**Results for films with (11-20) faces: net spin moment per atom, mean nearest-neighbour distance, density of states near the Fermi level and surface energy**

Listed below are the net spin moment per atom, mean nearest-neighbour distance, density of states near the Fermi level and surface energy of 8 films with (11-20) faces. All values were calculated at the PBEsol level, with VASP used throughout.

| crystal | crystal structure | film | net moment per atom (μB) | mean nearest-neighbour distance (Å) | DOS within 0.2 eV of the Fermi level (states/eV per atom) | surface energy (J/m²) |
|---|---|---|---|---|---|---|
| Cr3Te2Se(11-20) | P-6m2 | 5.7 Å | 1.998 | 2.62 | 0.418 | 0.571 |
| MnAlPt(11-20) | P6_3/mmc | 8.6 Å | 1.193 | 2.53 | 0.723 | 1.884 |
| HoScSb2(11-20) | R-3m | 4.2 Å | 0.962 | 2.88 | 1.214 | 0.799 |
| CoNiRu(11-20) | P3m1 | 3.8 Å | 0.805 | 2.35 | 1.610 | 2.831 |
| CoCuPt(11-20) | P3m1 | 6.6 Å | 0.729 | 2.43 | 1.076 | 2.194 |
| Ni(11-20) | hcp | 6.1 Å | 0.698 | 2.36 | 1.779 | 2.627 |
| NiPd(11-20) | WC type | 9.3 Å | 0.552 | 2.46 | 1.654 | 1.914 |
| AlCo(11-20) | WC type | 4.1 Å | 0.388 | 2.36 | 1.300 | 2.320 |

The density of states near the Fermi level ranges from 0.418 states/eV per atom for Cr3Te2Se(11-20) to 1.779 states/eV per atom for Ni(11-20). A tendency is observed for the density of states near the Fermi level to be lower where the net spin moment per atom is larger. Not every pair fits. For Ni(11-20) the net spin moment per atom is 0.698 μB and the density of states near the Fermi level is 1.779 states/eV per atom. For AlCo(11-20) they are 0.388 μB and 1.300 states/eV per atom. The density of states near the Fermi level of Ni(11-20) is higher, although its net spin moment per atom is larger. The 3 crystals that contain nickel have a mean density of states near the Fermi level of 1.681 states/eV per atom, while the mean for the others is 0.946 states/eV per atom.